**Crystals that contain phosphorus: calculated estimated Vickers hardness, volume per atom, longitudinal speed of sound and transverse speed of sound**

We report the estimated Vickers hardness, volume per atom, longitudinal speed of sound and transverse speed of sound of 12 crystals that contain phosphorus. All values were obtained from LDA calculations performed with CP2K 2026.2.

\begin{tabular}{lrrrrr}
\hline
crystal & structure & estimated Vickers hardness (GPa) & volume per atom (Å³) & longitudinal speed of sound (km/s) & transverse speed of sound (km/s) \\
\hline
In6SbAsP4 & C222 & 4.46 & 26.7 & 4.424 & 2.38 \\
Ga4Sb2AsP & I-4 & 6.31 & 24.1 & 4.768 & 2.78 \\
GaInAsP & Pmm2 & 5.83 & 23.5 & 4.903 & 2.74 \\
Ga2AsP & P3m1 & 7.57 & 20.9 & 5.511 & 3.21 \\
Al4As3P & P-43m & 6.70 & 21.7 & 6.277 & 3.57 \\
Al3As2P & I-4m2 & 6.79 & 21.5 & 6.424 & 3.65 \\
Al2AsP & Pmn2\_1 & 6.95 & 21.1 & 6.739 & 3.83 \\
Al2AsP & P-4m2 & 6.94 & 21.1 & 6.741 & 3.83 \\
GaAlP2 & P3m1 & 7.74 & 19.9 & 6.892 & 3.93 \\
GaAlP2 & R3m & 7.93 & 20.1 & 6.932 & 3.98 \\
Al4P3N & P-43m & 8.94 & 17.0 & 8.381 & 4.75 \\
BP & zinc blende & 25.96 & 11.3 & 11.452 & 7.49 \\
\hline
\end{tabular}

Among the crystals considered, In6SbAsP4 has the largest volume per atom (26.7 Å³), while BP has the smallest (11.3 Å³). In general, the estimated Vickers hardness is lower where the volume per atom is larger, although the relation is not strict.

This tendency is not without exceptions. Although Ga4Sb2AsP has the larger volume per atom (24.1 Å³ against 23.5 Å³ for GaInAsP), its estimated Vickers hardness of 6.31 GPa is higher than that of GaInAsP, 5.83 GPa. Separating the 8 crystals that contain arsenic from the rest gives mean volume per atom values of 22.6 Å³ and 17.1 Å³, respectively.